Computed band gap and bulk modulus of crystals that contain tellurium

Here 11 crystals that contain tellurium appear with their band gap and bulk modulus, each computed with PBE using the unnamed code.

| crystal | structure | band gap (eV) | bulk modulus (GPa) |
|---|---|---|---|
| Sn4Te3Se | Pm-3m | 0.00 | 43 |
| Zn3CdTe2SeS | Cm | 0.66 | 48 |
| MgPb2TeSe2 | Immm | 0.30 | 46 |
| In2Te5 | I4/m | 1.05 | 12 |
| CdHg5Te6 | Pm | 0.00 | 34 |
| NaLi2TlTe3 | P4/mmm | 0.00 | 25 |
| Mn3CdTe4 | P-3m1 | 0.00 | 49 |
| ZnSn3Te4 | Pm-3m | 0.00 | 42 |
| PtTe2 | Pa-3 | 0.00 | 92 |
| Zn3CdTe2Se2 | Fmm2 | 0.66 | 46 |
| HgCdTe2 | Pmn2_1 | 0.00 | 34 |

The table reveals no clear link between the band gap and the bulk modulus. Of all entries, PtTe2 reaches the highest bulk modulus (92 GPa), while In2Te5 stays at the lowest (12 GPa).

We expect the band gaps from PBE to fall below the measured ones, as they usually do.